Point defects in crystals that contain germanium and their calculated maximum atomic spin moment and density of states near the Fermi level

The maximum atomic spin moment and density of states near the Fermi level given below for 6 point defects in crystals that contain germanium come from calculations with PBE in VASP 6.6.1. Each structure was first relaxed with PBEsol, and these calculations started from the result.

| crystal | crystal structure | defect | max. spin moment of an atom (μB) | DOS within 0.4 eV of the Fermi level (states/eV per atom) |
|---|---|---|---|---|
| Ni2Pd2SiGe3 | Pm | 25% Mn, +3% biaxial strain in the (001) plane | 2.34 | 0.383 |
| FeNi2Ge | P4/mmm | 25% Bi | 2.12 | 0.890 |
| VGe3 | Pm-3n | 25% Hf | 1.68 | 0.662 |
| Fe3Ge | Cu3Au type | 25% As | 2.10 | 0.954 |
| MnCoGe2 | P6/mmm | Ir-doped, cell of 36 atoms | 1.95 | 0.628 |
| FeGe | P6/mmm | 16.7% Si | 1.38 | 0.782 |

Across the table, the maximum atomic spin moment ranges from 1.38 μB for FeGe with 16.7% Si to 2.34 μB for Ni2Pd2SiGe3 with 25% Mn. Sorting the crystals by density of states near the Fermi level gives no clear ordering of the maximum atomic spin moment.